Computed band gaps in crystals of space group C2/m that contain oxygen

For this exercise I calculated the band gaps of 15 crystals of space group C2/m that contain oxygen with PBEsol, running VASP, and collected the results in the table below. Before these calculations, I relaxed the crystal structures with a different method, PBE. The mean atomic mass column is taken from the formula, not from the calculations.

```
crystal     band gap (eV)  mean atomic mass (u)
Sr4NbBiO8            0.36                 55.74
TiTa2NbO8            0.00                 52.56
LuAlO3               4.05                 49.99
Sr4NbSbO8            0.00                 49.51
Sr2RuSnO6            0.00                 49.10
Sr4TaAlO8            2.97                 49.03
Sr4ScNbO8            2.30                 44.02
Sr2TiSnO6            2.79                 43.78
HfTi3O8              1.84                 37.51
GeO2                 1.32                 34.88
AlCo2CuO4            0.00                 34.05
ZrTiO4               2.60                 33.85
VO2                  0.00                 27.65
TiO2                 2.72                 26.62
Na5Li2AgO4           1.04                 25.06
```

Compare Sr2RuSnO6 and Sr4TaAlO8: almost equal in mean atomic mass, at 49.10 u and 49.03 u, yet far apart in band gap, at 0.00 eV and 2.97 eV. Sorting the table by mean atomic mass does not bring the band gap values into any recognizable order. Calculations of this kind do not tell us whether all of these crystals can be made, and some of them exist only on paper.